For 10 crystals that contain phosphorus, the table gives the elastic constant C13, bulk modulus and mean nearest-neighbour distance calculated with PET-OMAD-S in UPET.

<table>
<tr><th>crystal</th><th>C13 (GPa)</th><th>bulk modulus (GPa)</th><th>mean nearest-neighbour distance (Å)</th></tr>
<tr><td>InCuSn2P4 (I-4)</td><td>58.7</td><td>71.5</td><td>2.3668</td></tr>
<tr><td>Zr4P4C (I4/mmm)</td><td>61.5</td><td>89.8</td><td>2.4394</td></tr>
<tr><td>Ca2ZnP2 (I4/mmm)</td><td>11.0</td><td>42.5</td><td>2.4505</td></tr>
<tr><td>Ga2In3AsP4 (R3m)</td><td>38.2</td><td>66.4</td><td>2.4566</td></tr>
<tr><td>CuPN2 (I-42d)</td><td>174.7</td><td>218.0</td><td>1.7586</td></tr>
<tr><td>CdSnP2 (I-42d)</td><td>48.0</td><td>60.6</td><td>2.5273</td></tr>
<tr><td>Al2Ga2Sb3P (P3m1)</td><td>28.1</td><td>55.3</td><td>2.5365</td></tr>
<tr><td>VBi2PO8 (I-4)</td><td>97.8</td><td>136.6</td><td>1.7693</td></tr>
<tr><td>ScAlP2 (R-3m)</td><td>70.7</td><td>103.8</td><td>2.5501</td></tr>
<tr><td>Na2LiInP2 (P-4m2)</td><td>20.2</td><td>39.0</td><td>2.7077</td></tr>
</table>

Crystals with a higher elastic constant C13 mostly have a higher bulk modulus as well. CdSnP2 and Ga2In3AsP4 go against this tendency. The elastic constant C13 of CdSnP2 is higher (48.0 GPa against 38.2 GPa), but its bulk modulus is lower (60.6 GPa against 66.4 GPa). Of all entries, CuPN2 has the highest elastic constant C13, at 174.7 GPa, and Ca2ZnP2 the lowest, at 11.0 GPa.